**Minimum direct gap, electron affinity and ionisation energy in a set of films with (010) faces that contain oxygen**

All 11 films with (010) faces that contain oxygen in the table were run with PBE+D3(BJ) in CP2K, and the columns give minimum direct gap, electron affinity and ionisation energy. The crystal structures had been relaxed with PBEsol before these calculations.

```
crystal         crystal structure    film  minimum direct gap (eV)  electron affinity (eV)  ionisation energy (eV)
In2CuAuO4(010)               C2/m   5.0 Å                      0.3                    4.39                   4.549
MgCd3O4(010)                 Amm2  13.0 Å                      0.6                    4.93                   5.533
GeSnO4(010)                  Cmmm  13.1 Å                      0.9                    6.55                   7.412
Cd2SnO4(010)                 Pbam   5.0 Å                      0.9                    4.70                   5.624
GaAuO3(010)                    Cc  18.8 Å                      1.4                    5.00                   6.335
MgZn2CdO4(010)                 Cm   6.7 Å                      1.5                    4.27                   5.762
SnSiO4(010)                  Cmmm  12.9 Å                      1.6                    5.67                   7.236
MgZn3O4(010)                   Cm   6.5 Å                      1.9                    4.12                   5.965
Ca2SnO4(010)                 Pbam   4.8 Å                      2.7                    2.40                   4.851
SiGeO4(010)                P2_1/c   6.5 Å                      2.9                    5.64                   8.588
Mg5ZnO6(010)                 Cmmm  19.0 Å                      3.6                    1.70                   4.110
```

In general, a higher ionisation energy comes with a larger electron affinity in this table. Against the tendency, MgZn3O4(010) and MgCd3O4(010) stand the other way round in electron affinity: MgZn3O4(010) has the higher ionisation energy (5.965 eV vs. 5.533 eV), but an electron affinity of 4.12 eV, which is smaller than 4.93 eV. For the 3 entries that contain zinc, the mean electron affinity comes to 3.36 eV. The remaining crystals average 4.91 eV.